Calculations with PBEsol, carried out in SIESTA 5.4.2, gave the volume per atom, density and formation energy of 6 crystals that contain copper shown in the table.

```
crystal            volume per atom (Å³)  density (g/cm³)  formation energy (eV/atom)
Cu2GeO4 (I-42m)                  11.668             5.36                      -0.877
RbCu4Te3 (P4/mmm)                23.187             6.47                      -0.136
In3Cu3Sn2 (Pmm2)                 20.589             7.79                       0.203
CaMgCuS3 (P-62m)                 20.461             3.03                      -1.121
CuAu5Sn6 (P-3m1)                 22.122            11.01                      -0.105
In3Cu5O4 (Cm)                    15.663             6.42                      -0.407
```

On the whole, the formation energy and the density rose together: crystals whose formation energy was higher mostly also had a higher density. For In3Cu3Sn2 and CuAu5Sn6, the relation was reversed: In3Cu3Sn2 had the higher formation energy (0.203 eV/atom, compared with -0.105 eV/atom), yet its density (7.79 g/cm³) was lower than that of CuAu5Sn6 (11.01 g/cm³).